Point defects in crystals that contain cadmium and their calculated outward shift of the neighbours and maximum shift of a host atom

The following table contains outward shift of the neighbours and maximum shift of a host atom for 12 point defects in crystals that contain cadmium. The values were calculated with UPET at the PET-OMat-S level.

| crystal | crystal structure | defect | mean outward shift of neighbours (Å) | max. shift of a host atom (Å) |
|---|---|---|---|---|
| Zn3Cd2HgTe6 | P3m1 | Te-on-Zn antisite (site 1 of 3), cell of 36 atoms | 0.32 | 0.37 |
| MgCd3SeS3 | R3m | Se-on-S antisite (next to 1 Cd and 3 Mg), cell of 32 atoms | 0.08 | 0.09 |
| CaCdH4O4 | – | H vacancy (site 1 of 2), sheet, cell of 19 atoms | 0.07 | 0.15 |
| CaCd2As2 | P-3m1 | Ca vacancy, cell of 29 atoms | 0.00 | 0.06 |
| Cd2HgS3 | P3m1 | Cd vacancy (site 2 of 2), cell of 23 atoms | −0.03 | 0.14 |
| ZnCdSe2 | P-4m2 | Zn vacancy, +3% biaxial strain in the (001) plane, cell of 31 atoms | −0.07 | 0.11 |
| ZnCdTe2 | R3m | Zn vacancy, cell of 27 atoms | −0.10 | 0.28 |
| Mg2ZnCdTe4 | Cm | Te vacancy (next to 1 Cd, 2 Mg and 1 Zn), cell of 31 atoms | −0.14 | 1.53 |
| Zn3Cd4SeS6 | R3m | Cd vacancy (site 2 of 4), cell of 41 atoms | −0.16 | 0.17 |
| Cd4Se3S | P3m1 | S vacancy, cell of 31 atoms | −0.18 | 0.81 |
| TiCdNiTe4 | – | Cd vacancy, sheet, cell of 27 atoms | −0.19 | 0.47 |
| HgCdTe2 | Cm | Te vacancy (site 6 of 6), cell of 35 atoms | −0.20 | 2.46 |

The maximum shift of a host atom is mostly smaller where the outward shift of the neighbours is larger. Against this trend, the maximum shift of a host atom of the Te-on-Zn antisite in Zn3Cd2HgTe6 (0.37 Å) is larger than that of the Zn vacancy in ZnCdSe2 (0.11 Å), even though the outward shift of the neighbours of the Te-on-Zn antisite in Zn3Cd2HgTe6 (0.32 Å) is larger than that of the Zn vacancy in ZnCdSe2 (−0.07 Å).